**Calculated outward shift of the neighbours, defect formation energy and maximum shift of a host atom of point defects in crystals that contain phosphorus**

This table covers 11 point defects in crystals that contain phosphorus. For each crystal it gives the outward shift of the neighbours, defect formation energy and maximum shift of a host atom. The values come from calculations with PET-OMat-S, run in UPET 0.3.1.

```
crystal,crystal structure,defect,mean outward shift of neighbours (Å),defect formation energy (eV),max. shift of a host atom (Å)
TiPBr,–,"P-on-Ti antisite, sheet, cell of 36 atoms",0.075,1.95,0.124
CaFe2AsP,I4mm,"As-on-P antisite, cell of 25 atoms",0.052,0.92,0.053
TaNb3AsP3,Pmm2,"Ta-on-Nb antisite (next to 2 As and 4 P), cell of 32 atoms",-0.005,0.20,0.009
GaP,R-3m,"P-on-Ga antisite, +0.75% biaxial strain in the (0001) plane, cell of 28 atoms",-0.038,1.08,0.066
AlP,zinc blende,"Al vacancy, cell of 31 atoms",-0.042,4.05,0.042
BP,Imm2,"B vacancy, −1.2% biaxial strain in the (110) plane, cell of 31 atoms",-0.050,2.90,0.079
Al3GaAsP3,R3m,"P vacancy (next to 1 Al and 3 Ga), cell of 31 atoms",-0.126,3.22,0.383
AlGa2As2P,I-4m2,"Al vacancy, +2% biaxial strain in the (001) plane, cell of 29 atoms",-0.187,3.75,0.187
TiCu4As2P2,P4/mmm,"P vacancy (8-fold site), cell of 35 atoms",-0.218,0.71,0.790
Al3GaSbAs2P,Amm2,"Al vacancy (next to 2 As, 1 P and 1 Sb), cell of 31 atoms",-0.263,2.76,0.859
Al2Ga4PN5,P3m1,"Ga vacancy (site 3 of 4), cell of 35 atoms",-0.306,-0.50,0.475
```

The P-on-Ti antisite in TiPBr has the largest outward shift of the neighbours in the table, at 0.075 Å. The Ga vacancy in Al2Ga4PN5 has the smallest, at -0.306 Å. As a rule, a larger maximum shift of a host atom goes with a smaller outward shift of the neighbours in this table.

The P-on-Ti antisite in TiPBr and the Al vacancy in AlP form an exception. The P-on-Ti antisite in TiPBr has the larger maximum shift of a host atom of the two, with 0.124 Å against 0.042 Å. Its outward shift of the neighbours, however, is larger, with 0.075 Å against -0.042 Å. 5 crystals in the table contain aluminium. Their mean outward shift of the neighbours is -0.185 Å. The mean for the other crystals is -0.031 Å.

We consider neutral defects only. Each energy assumes that atoms are exchanged with the pure elements.